### Results for palladium vacancies: defect formation energy and outward shift of the neighbours

The table below lists 17 palladium vacancies with their defect formation energy and outward shift of the neighbours. All values were calculated with PET-OMAD-S in UPET.

```
crystal    crystal structure                                                               defect  defect formation energy (eV)  mean outward shift of neighbours (Å)
PdSe2                   Pa-3                                         Pd vacancy, cell of 23 atoms                         0.882                                 0.029
CuPd3                 I4/mmm                           Pd vacancy (site 2 of 2), cell of 31 atoms                         1.298                                -0.043
LiPd7                  Fm-3m                         Pd vacancy (next to 12 Pd), cell of 31 atoms                         1.812                                -0.045
SrPd2Ge2              I4/mmm                                         Pd vacancy, cell of 24 atoms                         1.474                                -0.113
InPd                  P4/mmm  Pd vacancy, +1% biaxial strain in the (001) plane, cell of 31 atoms                        -0.090                                -0.040
InAuPd3Sn               P3m1     Pd vacancy (next to 3 Au, 2 In, 3 Pd and 3 Sn), cell of 35 atoms                         0.734                                -0.066
CuPd7                  Fm-3m                         Pd vacancy (next to 12 Pd), cell of 31 atoms                         1.490                                -0.048
NaYPd10               P6/mmm                          Pd vacancy (12-fold site), cell of 35 atoms                         1.089                                -0.039
CaPd2P2               I4/mmm                                         Pd vacancy, cell of 24 atoms                         1.020                                -0.033
Pd                       fcc                                         Pd vacancy, cell of 26 atoms                         1.469                                -0.038
PdPtSi2               P2_1/m                                         Pd vacancy, cell of 31 atoms                         1.901                                -0.086
LaYZn5Pd5               P3m1                 Pd vacancy (next to 6 Pd and 2 Zn), cell of 35 atoms                         1.588                                -0.123
Pd2Si                  P-62m                           Pd vacancy (4-fold site), cell of 26 atoms                         1.667                                -0.086
Pd6Si2Ge                  P3                           Pd vacancy (4-fold site), cell of 26 atoms                         1.519                                -0.096
ZnPd6Pb               P4/mmm                           Pd vacancy (site 2 of 2), cell of 31 atoms                         1.049                                -0.029
Ag2PdO2                 Immm                                         Pd vacancy, cell of 34 atoms                         0.859                                 0.276
PdPtS4                     –                                  Pd vacancy, sheet, cell of 35 atoms                         2.919                                -0.197
```

In most cases, the crystal with the higher defect formation energy has the smaller outward shift of the neighbours. An exception: the Pd vacancy in Pd has a defect formation energy of 1.469 eV and the Pd vacancy in InAuPd3Sn one of 0.734 eV, so the defect formation energy of the Pd vacancy in Pd is higher. Even so, the outward shift of the neighbours of the Pd vacancy in Pd (-0.038 Å) is larger than that of the Pd vacancy in InAuPd3Sn (-0.066 Å). The defect energies are for neutral defects, with atoms exchanged with the pure elements.